Survey of density and volume per atom in crystals that contain indium

This table brings together the density and volume per atom of 10 crystals that contain indium. The numbers come from calculations with revPBE+D3(BJ) in Quantum ESPRESSO. Unlike the other columns, the mean atomic mass is taken straight from the formula.

```
crystal	structure	density (g/cm³)	volume per atom (Å³)	mean atomic mass (u)
In2Au	antifluorite	10.09	23.40	142
InN	rock salt	8.42	12.70	64
InSb	rock salt	7.14	27.50	118
InAs	rock salt	6.97	22.61	95
InSe	rock salt	6.57	24.48	97
GaInN2	P3m1	6.56	13.44	53
In4PN3	P-43m	6.16	17.93	67
GaInSb2	P3m1	5.67	31.35	107
InS	rock salt	5.61	21.76	73
InAlN2	R3m	5.50	12.81	42
```

The volume per atom spans from 12.70 Å³ for InN up to 31.35 Å³ for GaInSb2. Sorting the table by mean atomic mass shows that the volume per atom mostly increases along with it, in the sense that a higher mean atomic mass tends to go with a larger volume per atom. Compare In2Au with GaInSb2: the mean atomic mass is higher for In2Au (142 u against 107 u), while the volume per atom is smaller (23.40 Å³ against 31.35 Å³). Of all the crystals, 4 contain nitrogen. Their mean volume per atom is 14.22 Å³, against 25.18 Å³ for the remaining ones.